For 6 films with (0001) faces I calculated the electron affinity, ionisation energy and band gap with PBEsol, using GPAW 26.7.0, and the following table sets out the results.

| crystal | crystal structure | film | electron affinity (eV) | ionisation energy (eV) | band gap (eV) |
|---|---|---|---|---|---|
| K3Sb(0001) | P6_3/mmc | 21.4 Å | 1.9 | 2.383 | 0.5 |
| C(0001) | P6_3/mmc | 10.4 Å, H-capped | 0.8 | 3.227 | 2.4 |
| Ge4H(0001) | – | 13 Å, H-capped, H at the surface | 4.1 | 4.319 | 0.2 |
| Sn(0001) | P6_3/mmc | 15.1 Å, H-capped | 4.4 | 4.407 | 0.0 |
| SiGe(0001) | P6_3/mmc | 19.3 Å, H-capped | 3.7 | 4.434 | 0.7 |
| Ge(0001) | P6_3/mmc | 6.7 Å, H-capped | 3.9 | 4.592 | 0.7 |

At one end of the range in band gap stands C(0001) with 2.4 eV, at the other Sn(0001) with 0.0 eV. On the whole, crystals with a larger band gap have a smaller electron affinity, though the rule is not strict. I would point to Ge(0001) and K3Sb(0001) as a case that goes against this. Although Ge(0001) has the larger band gap (0.7 eV, compared with 0.5 eV), its electron affinity (3.9 eV) is larger than that of K3Sb(0001) (1.9 eV).